This section reports the density and mean nearest-neighbour distance of 17 crystals that contain cobalt. The values were calculated with LAMMPS, using EAM. No calculation is involved in the mean atomic mass, which is determined by the formula.

\begin{tabular}{lrrr}
\hline
crystal & mean atomic mass (u) & density (g/cm³) & mean nearest-neighbour distance (Å) \\
\hline
Al3CoNi2 (P2/m) & 43 & 6.2 & 2.45 \\
Co2Ni2CuPd3 (Pmm2) & 77 & 10.1 & 2.56 \\
CoNi2Pd (P2/m) & 71 & 9.7 & 2.58 \\
AlCoCu2 (R3m) & 53 & 6.9 & 2.56 \\
Co5Pd2 (R-3m) & 73 & 9.7 & 2.53 \\
FeCoNiCu (Pmn2\_1) & 59 & 8.6 & 2.49 \\
CoNi2Cu2 (R-3m) & 61 & 8.9 & 2.50 \\
Fe2Co3Ni (Cm) & 58 & 8.5 & 2.44 \\
Al3CoNi2 (P-3m1) & 43 & 6.2 & 2.44 \\
Ta2Co3Mo3 (Amm2) & 103 & 11.7 & 2.60 \\
Co3Pd (Imm2) & 71 & 9.6 & 2.54 \\
Co3NiCu2 (C2/m) & 60 & 8.9 & 2.51 \\
Co2Ni2CuPd (P3m1) & 68 & 9.4 & 2.51 \\
Fe7Co (Im-3m) & 56 & 8.0 & 2.47 \\
CoPd (C2/m) & 83 & 10.4 & 2.58 \\
CoCu8 (I4/mmm) & 63 & 8.9 & 2.54 \\
Co5Pd3 (P-6m2) & 77 & 10.0 & 2.54 \\
\hline
\end{tabular}

Averaged over the 3 crystals that contain aluminium, the density is 6.4 g/cm³. For the remaining crystals the mean is 9.5 g/cm³. The mean atomic masses roughly follow the densities, with the higher mean atomic masses found mostly among the crystals of higher density.